For 10 crystals that contain nitrogen, the table gives the maximum zone-centre phonon frequency without LO shift and minimum optical phonon frequency as calculated with PET-OMat-S in UPET 0.3.1.

\begin{tabular}{lrr}
\hline
crystal & max. phonon at Γ, no LO shift (cm⁻¹) & min. optical phonon at Γ (cm⁻¹) \\
\hline
Sc2InBN4 (P3m1) & 1196 & -306.04 \\
Sc2AlIn2BN6 (Cm) & 827 & -42.63 \\
HfAl2WN4 (P3m1) & 750 & -132.55 \\
Ta2NbVN4 (Pmm2) & 670 & 179.24 \\
TaNb3CN3 (Pmm2) & 648 & -152.20 \\
Ti4Ta2CN (P-3m1) & 640 & 19.43 \\
V4Co4N (Imm2) & 621 & -65.97 \\
W3Mo5N8 (Cm) & 597 & -58.92 \\
KCrCuN2 (P-4m2) & 516 & 76.36 \\
AlInAs2N4 (P-4m2) & 513 & -232.59 \\
\hline
\end{tabular}

Of all crystals in the table, Ta2NbVN4 has the highest minimum optical phonon frequency (179.24 cm⁻¹) and Sc2InBN4 the lowest (-306.04 cm⁻¹). In this table, minimum optical phonon frequency and maximum zone-centre phonon frequency without LO shift show no clear relation. Averaging the minimum optical phonon frequency gives -193.75 cm⁻¹ over the 3 crystals that contain indium and -19.23 cm⁻¹ over the others. We list imaginary phonon frequencies as negative numbers here. Any negative entry shows that the structure is unstable in this form.